Values of distance to the site's neighbours and change in volume per atom across point defects in crystals that contain silicon

We ran r2SCAN calculations in the unnamed plane-wave code on 13 point defects in crystals that contain silicon and collected their distance to the site's neighbours and change in volume per atom in the table below.

```
crystal     crystal structure                      defect  mean distance to neighbours (Å)  change in volume (%)
Si5GeN8                    Pm                      20% Ga                           1.8579                   4.8
Si3N4                  P6_3/m                    8.33% Nb                           1.9659                   3.9
ZnCu2SiTe4              I-42m  Hg-doped, cell of 32 atoms                           2.8168                   1.4
Si9Ge5                    R3m  Bi-doped, cell of 42 atoms                           2.6906                   1.6
Si3C                      R3m                     11.1% B                           2.0608                   1.1
SiC                       R3m                    12.5% Ga                           2.0029                   2.3
NiSi                    P2_13                      25% Sn                           2.5744                  12.4
ZnAg2SiO4                  Pc  Ga-doped, cell of 32 atoms                           1.8421                   0.6
Si                    diamond  Te-doped, cell of 54 atoms                           2.6422                   0.9
Co3IrSi4                   R3                    16.7% Ni                           2.5694                   0.5
Nb2Si3C5                 P3m1                    16.7% Sb                           2.4134                  11.3
NiPt3Si4               P2_1/m                    12.5% Cu                           2.5626                  -0.9
WMo2Si6                  C222  Ga-doped, cell of 36 atoms                           2.6387                   0.5
```

Of all the entries, NiSi with 25% Sn has the largest change in volume per atom, at 12.4 %, and NiPt3Si4 with 12.5% Cu has the smallest, at -0.9 %. Plotting the change in volume per atom against the distance to the site's neighbours for this set gives no clear pattern.